Below are the gap between filled and empty levels, outward shift of the neighbours and maximum shift of a host atom of 6 point defects in crystals that contain titanium. None of these numbers are measured. They come from PBEsol calculations done in Quantum ESPRESSO.

```
crystal    crystal structure                                      defect  gap between filled and empty levels (eV)  mean outward shift of neighbours (Å)  max. shift of a host atom (Å)
Rb4TiSe4               P-43m                Ti vacancy, cell of 35 atoms                                      0.00                                 0.711                            0.7
SrTiO3      cubic perovskite         Sr-on-Ti antisite, cell of 40 atoms                                      0.00                                 0.158                            0.2
Ba3TiMoO8                R3m  Ba vacancy (6-fold site), cell of 25 atoms                                      0.00                                 0.127                            0.2
Zr2HfTiO8                 Cm   O vacancy (site 7 of 8), cell of 35 atoms                                      0.04                                 0.032                            0.1
TiSi3O8                 Cmmm   O vacancy (site 1 of 3), cell of 23 atoms                                      0.78                                -0.061                            0.3
TiSiO4                 F-43m                 O vacancy, cell of 23 atoms                                      2.52                                -0.223                            0.3
```

On the whole, the gap between filled and empty levels goes down as the outward shift of the neighbours goes up: where the outward shift of the neighbours is larger, the gap between filled and empty levels is usually smaller.